## Calculated density, formation energy and volume per atom for crystals that contain iodine

For 8 crystals that contain iodine, the density, formation energy and volume per atom were calculated with PBE+D3(BJ), using GPAW 26.7.0. The results are given in the following table.

| crystal | structure | density (g/cm³) | formation energy (eV/atom) | volume per atom (Å³) |
|---|---|---|---|---|
| CuIrAs2I2 | P2_1/c | 8.51 | -0.0101 | 21.44 |
| MoAsI | Pnma | 7.41 | -0.0777 | 22.25 |
| SbAs2PI2 | P-6m2 | 6.25 | 0.1368 | 24.62 |
| TaPtAs2I2 | Pm | 8.66 | -0.2368 | 24.91 |
| Be2BiI | P3m1 | 5.82 | 0.2544 | 25.24 |
| Sb2SeSI2 | Pmc2_1 | 5.65 | -0.5159 | 29.80 |
| SbSeI | Pnma | 5.91 | -0.4835 | 30.69 |
| Zr2I3Br3 | Pm | 4.94 | -1.4560 | 33.74 |

A higher density mostly goes together with a smaller volume per atom in this table. TaPtAs2I2 and MoAsI do not follow the tendency. The density is 8.66 g/cm³ for TaPtAs2I2 and 7.41 g/cm³ for MoAsI, so higher for TaPtAs2I2, while the volume per atom of TaPtAs2I2 (24.91 Å³) is larger than that of MoAsI (22.25 Å³). The mean atomic mass accounts for the density of TaPtAs2I2 exceeding that of MoAsI despite its larger volume per atom: 129.9 u for TaPtAs2I2, against 99.3 u. As density equals mean atomic mass divided by volume per atom, the heavier atoms more than offset the extra room. Among these crystals the density is highest for TaPtAs2I2 (8.66 g/cm³) and lowest for Zr2I3Br3 (4.94 g/cm³). The 4 crystals that contain arsenic have a mean density of 7.71 g/cm³. The others have a mean of 5.58 g/cm³.